**Debye temperature and Young's modulus in crystals of space group Im-3m, calculated values**

PET-MAD-S 1.6 calculations in UPET supply the Debye temperature and Young's modulus for the 9 crystals of space group Im-3m of this table. Unlike the other columns, the mean atomic mass follows directly from the formula.

| crystal | mean atomic mass (u) | elastic Debye temperature (K) | Young's modulus (GPa) |
|---|---|---|---|
| Al4RhRu3 | 64 | 528 | 289 |
| MgSc3Ag4 | 74 | 269 | 78 |
| La4MgZn3 | 97 | 172 | 38 |
| Sc4CuAu3 | 104 | 262 | 106 |
| Cs3RbI4 | 124 | 124 | 20 |
| V3W5 | 134 | 339 | 245 |
| CsRb3Au4 | 147 | 109 | 20 |
| Nb3W5 | 150 | 304 | 213 |
| Ta3W5 | 183 | 276 | 216 |

The series V3W5 245 GPa, Nb3W5 213 GPa, Ta3W5 216 GPa changes a single element down its group, and the Young's modulus changes direction along the way. As a rule, the Debye temperature is higher where the Young's modulus is higher, with some exceptions. One exception is Sc4CuAu3. It has a higher Young's modulus than MgSc3Ag4, 106 GPa against 78 GPa, but a lower Debye temperature, 262 K against 269 K.